Results for point defects in crystals that contain aluminium: maximum gap near the Fermi level, change in volume per atom and distance to the site's neighbours

Each row of the table is one of 10 point defects in crystals that contain aluminium. The columns hold maximum gap near the Fermi level, change in volume per atom and distance to the site's neighbours, and these were computed in VASP with PBEsol.

| crystal | crystal structure | defect | max. gap near the Fermi level (eV) | change in volume (%) | mean distance to neighbours (Å) |
|---|---|---|---|---|---|
| Al7GaN8 | Cmmm | Pb-doped, cell of 32 atoms | 1.43 | 6.325 | 2.26 |
| ZnAl2O4 | spinel | Sn-doped, cell of 28 atoms | 2.80 | 5.306 | 2.15 |
| AlGa2P3 | I-4m2 | 25% Mg | 1.39 | 3.061 | 2.50 |
| AlGaO3 | R3c | Cd-doped, cell of 40 atoms | 3.34 | 2.118 | 2.21 |
| Al2O3 | C2/m | Mg-doped, cell of 30 atoms | 4.57 | 1.913 | 2.06 |
| AlInCu2O4 | P-3m1 | Mg-doped, cell of 32 atoms | 0.41 | 1.250 | 1.90 |
| Al3GaAs2P2 | Cm | Cd-doped, cell of 32 atoms | 1.35 | 1.122 | 2.53 |
| Al2CoO4 | spinel | Mn-doped, cell of 28 atoms | 0.81 | 0.900 | 1.98 |
| LaY2AlO6 | R3 | 8.33% N | 2.80 | 0.670 | 2.24 |
| GaAlN2 | Cm | 25% Si | 2.94 | -0.671 | 1.79 |

The distance to the site's neighbours does not follow the maximum gap near the Fermi level in any obvious way. Neither one rises or falls with the other across the table. Of all the crystals here, Mg-doped Al2O3 has the largest maximum gap near the Fermi level, with 4.57 eV. The smallest maximum gap near the Fermi level is found for Mg-doped AlInCu2O4, with 0.41 eV.